Table of minimum direct gaps for crystals that contain arsenic

The following entries cover 13 crystals that contain arsenic. Their minimum direct gaps are calculated values, obtained with r2SCAN+D3(BJ) in VASP 6.6.1. Before these calculations, the structures were relaxed with PBEsol. The column of mean atomic mass is fixed by the formula of each crystal and is not a computed result.

```
crystal	minimum direct gap (eV)	mean atomic mass (u)
In5As3P2 (Cm)	0.5	86.1
Al6As5P (Cm)	2.0	47.3
GaInAsP (R3m)	0.8	72.6
Al2AsP (P3m1)	2.4	40.0
Ba2PbAs2 (Cmc2_1)	0.7	126.3
Ga5As4P (R3m)	1.1	67.9
AlGaInAs3 (Pmm2)	1.0	72.7
Ga5As3P2 (Cm)	1.5	63.5
In5As3P2 (R3m)	0.4	86.1
Ga3AsP2 (Cmc2_1)	1.5	57.7
GaInAs2 (P-4m2)	0.3	83.6
AlBAsN (Pmc2_1)	0.7	31.7
Al5As3P2 (R3m)	2.6	42.2
```

The minimum direct gap ranges from 0.3 eV for GaInAs2 to 2.6 eV for Al5As3P2. The minimum direct gap and the mean atomic mass broadly move in opposite directions: where the former is larger, the latter is usually lower. The tendency does not hold for Ga5As3P2 and AlBAsN. With a minimum direct gap of 1.5 eV, Ga5As3P2 exceeds AlBAsN (0.7 eV), while its mean atomic mass of 63.5 u is higher than the 31.7 u of AlBAsN. Crystals that contain indium, 5 in number, show a mean minimum direct gap of 0.6 eV, compared with 1.6 eV for the rest.